Calculations with r2SCAN in the unnamed code provide the formation energy, band gap and bulk modulus of the 9 crystals of space group C2/m compiled below.

```
crystal     formation energy (eV/atom)  band gap (eV)  bulk modulus (GPa)
NbW4Mo                           -0.05           0.00               287.5
Ta4NbMo                          -0.06           0.00               207.1
Hf2Nb4C3                         -0.66           0.00               201.6
Y2Sc3GaN6                        -1.69           0.83               191.4
TaAg5                             0.23           0.00               126.0
HfZn3Al2Ga                       -0.17           0.00                88.5
InAu7O4                          -0.07           0.68                80.3
BaMg2Hg3O6                       -1.66           2.46                79.9
Cs2CuAuO2                        -1.00           1.35                20.3
```

For the majority of entries, a higher bulk modulus is accompanied by a smaller band gap. Y2Sc3GaN6 and HfZn3Al2Ga depart from this tendency. Y2Sc3GaN6 has the higher bulk modulus (191.4 GPa against 88.5 GPa), yet its band gap (0.83 eV) is larger than that of HfZn3Al2Ga (0.00 eV). NbW4Mo has the highest bulk modulus in the table (287.5 GPa), and Cs2CuAuO2 the lowest bulk modulus (20.3 GPa).